**Survey of formation energy, mean nearest-neighbour distance and density of states near the Fermi level in crystals that contain vanadium**

Here are 6 crystals that contain vanadium with their formation energy, mean nearest-neighbour distance and density of states near the Fermi level. Every value was computed with PBEsol, and the runs were done in VASP 6.6.1.

\begin{tabular}{lrrrr}
\hline
crystal & structure & formation energy (eV/atom) & mean nearest-neighbour distance (Å) & DOS within 0.2 eV of the Fermi level (states/eV per atom) \\
\hline
LaVSO2 & P4/mmm & -2.285 & 2.1888 & 0.56 \\
Ti2VCN2 & Imm2 & -1.419 & 2.0690 & 0.45 \\
TaNb2VN4 & R-3m & -1.154 & 2.1378 & 0.58 \\
V2WMo2C5 & R-3m & -0.138 & 2.1128 & 0.48 \\
V3ZnCu3Pd & P4mm & -0.041 & 2.5582 & 0.66 \\
TiVIn3Cu3 & P4mm & 0.065 & 2.6297 & 0.72 \\
\hline
\end{tabular}

Sorting the table by density of states near the Fermi level shows that the mean nearest-neighbour distance mostly increases along with it, in the sense that a higher density of states near the Fermi level tends to go with a larger mean nearest-neighbour distance. Compare TaNb2VN4 with LaVSO2: the density of states near the Fermi level is higher for TaNb2VN4 (0.58 states/eV per atom against 0.56 states/eV per atom), while the mean nearest-neighbour distance is smaller (2.1378 Å against 2.1888 Å). TiVIn3Cu3 stands out with the highest density of states near the Fermi level in the table (0.72 states/eV per atom), and Ti2VCN2 has the lowest density of states near the Fermi level (0.45 states/eV per atom).